Distance to the site's neighbours and maximum gap near the Fermi level for a set of point defects in crystals that contain calcium

We calculated the distance to the site's neighbours and maximum gap near the Fermi level of 12 point defects in crystals that contain calcium with r2SCAN. The runs were done in the unnamed code. The table shows the results.

```
crystal      crystal structure                      defect  mean distance to neighbours (Å)  max. gap near the Fermi level (eV)
CaFe2Si4O12                 C2   N-doped, cell of 38 atoms                             1.72                                 1.1
CaV2O6                    C2/m  Ta-doped, cell of 27 atoms                             1.93                                 3.1
CaSiO3        cubic perovskite   S-doped, cell of 40 atoms                             2.09                                 3.4
CaGa2O4                 spinel  Cd-doped, cell of 28 atoms                             2.14                                 3.1
CaZn3O4                    R3m                       25% F                             2.17                                 0.8
Ca4P2O                  I4/mmm   N-doped, cell of 35 atoms                             2.26                                 1.6
Ca2Nb2O7                 Fd-3m  Bi-doped, cell of 44 atoms                             2.27                                 2.0
CaF2                  fluorite   W-doped, cell of 24 atoms                             2.41                                 4.4
SrCa2F6                 I4/mmm                      25% In                             2.43                                 4.0
Ca2Mg4AsN3                  Cm  Zn-doped, cell of 30 atoms                             2.45                                 0.9
CaO2                      C2/c  Sr-doped, cell of 54 atoms                             2.51                                 3.7
CaO                  rock salt                    6.25% Ge                             2.66                                 1.4
```

The maximum gap near the Fermi level ranges from 0.8 eV for CaZn3O4 with 25% F to 4.4 eV for W-doped CaF2. The distance to the site's neighbours varies without a clear pattern as the maximum gap near the Fermi level changes.